**Computed density and Debye temperature for crystals with the rock-salt structure**

The table holds 11 crystals with the rock-salt structure. It lists their density and Debye temperature. GPAW was used to compute these with MS2.

| crystal | density (g/cm³) | elastic Debye temperature (K) |
|---|---|---|
| MgO | 3.6 | 941.26 |
| GeS | 4.5 | 415.71 |
| AgCl | 5.6 | 134.77 |
| LaS | 5.6 | 309.36 |
| CeS | 6.4 | 332.85 |
| NiO | 6.8 | 575.43 |
| ZnO | 6.9 | 502.68 |
| PbS | 7.6 | 229.23 |
| PbSe | 8.3 | 204.43 |
| PbTe | 8.3 | 186.29 |
| TaC | 14.6 | 590.74 |

The Debye temperature ranges from 134.77 K to 941.26 K. The low end is AgCl. The high end is MgO. No clear link between the Debye temperature and the density appears in this table.